Shear modulus, minimum optical phonon frequency and elastic constant C44 of crystals of space group P-6m2

Here are calculated values for 18 crystals of space group P-6m2, covering shear modulus, minimum optical phonon frequency and elastic constant C44, obtained with EAM using LAMMPS. The mean atomic mass given in the table is derived from the formula alone.

```
crystal   mean atomic mass (u)  shear modulus (GPa)  min. optical phonon at Γ (cm⁻¹)  C44 (GPa)
Co2NiPd                     71                 60.7                             79.5       56.3
Co6NiAg                     65                 54.6                             99.0       54.5
Co3Pd                       71                 56.9                             77.5       52.9
FeNi9                       58                 67.2                             36.8       50.1
FeCo2Pd                     70                 50.0                             75.2       47.5
FePt9                      181                 60.5                             21.3       45.7
TiCo2Ag                     68                 46.9                             76.2       43.2
Ni3Pd                       71                 55.0                             66.9       42.2
Co2CuAg                     72                 44.4                             67.3       41.3
AlCo2Ag                     63                 46.0                             79.3       39.5
CoCu3                       62                 52.0                             72.2       37.5
CoNi4Pd5                    83                 47.3                             27.6       36.2
Fe2Pd                       73                 43.1                             45.4       36.1
CoCu2Ag                     73                 30.9                             51.3       26.3
NiAg9                      103                 32.1                             21.2       24.6
Al7Ag                       37                 25.8                             32.6       16.7
Co3Cu5                      62                 18.0                            −79.7       15.9
Al3Cu5                      50                 12.8                            −81.2       11.3
```

Co6NiAg has the highest minimum optical phonon frequency in the table at 99.0 cm⁻¹, while Al3Cu5 has the lowest at −81.2 cm⁻¹. There is a general tendency for the minimum optical phonon frequency to be higher where the elastic constant C44 is higher, with some exceptions.

The trend breaks for FeNi9 relative to AlCo2Ag, where a higher elastic constant C44 (50.1 GPa rather than 39.5 GPa) comes with a minimum optical phonon frequency that is lower, namely 36.8 cm⁻¹ rather than 79.3 cm⁻¹. The mean minimum optical phonon frequency is 6.0 cm⁻¹ over the 5 crystals that contain copper and 56.8 cm⁻¹ over the others.

As for the phonon table, the negative frequencies are imaginary ones written with a minus sign. Their presence means this form of the structure is not stable.